For 14 crystals that contain copper, volume per atom and Debye temperature were calculated with MACE-MPA-0, using MACE 0.3.16. The table gives the results.

| crystal | volume per atom (Å³) | elastic Debye temperature (K) |
|---|---|---|
| TaCuO3 (R-3c) | 11.38 | 431.6 |
| Ga2InCuO4 (P-6m2) | 12.42 | 423.7 |
| AlNiCu (Imma) | 12.72 | 404.6 |
| MnZnAlCu (P4mm) | 13.19 | 393.2 |
| Al4CuIr (P4/mmm) | 16.74 | 391.8 |
| Co2NiCu3Ir2 (P2) | 12.40 | 366.2 |
| Co3Cu3Sn2 (Pmm2) | 13.49 | 316.0 |
| CoCu2Pt (Pmmm) | 12.83 | 315.7 |
| Cu2PtRh (I-4m2) | 13.53 | 305.2 |
| Al2Ni2Cu3Ag3 (Pm) | 14.26 | 299.7 |
| Cu2PS4 (I-42m) | 19.56 | 282.2 |
| InCu6Sn (P-6m2) | 14.43 | 271.2 |
| ScInCu2S4 (P222_1) | 21.68 | 245.5 |
| CoCu2AuSn4 (P2/m) | 19.85 | 225.0 |

Volume per atom and Debye temperature tend to move in opposite directions. A larger volume per atom usually comes with a lower Debye temperature. Against the trend, Al4CuIr has a larger volume per atom than CoCu2Pt, 16.74 Å³ against 12.83 Å³, and a Debye temperature that is higher, 391.8 K against 315.7 K.

Likewise, AlNiCu does not follow the rule when set against Co2NiCu3Ir2. Its volume per atom is larger (12.72 Å³ against 12.40 Å³), but its Debye temperature is higher (404.6 K against 366.2 K). Mean Debye temperature: 270.7 K for the 3 crystals that contain tin, 350.9 K for the others. Nearly equal volume per atom (12.72 Å³ for AlNiCu, 12.83 Å³ for CoCu2Pt) comes here with clearly different Debye temperature, 404.6 K against 315.7 K. Of all entries, TaCuO3 shows the highest Debye temperature (431.6 K) and CoCu2AuSn4 the lowest (225.0 K).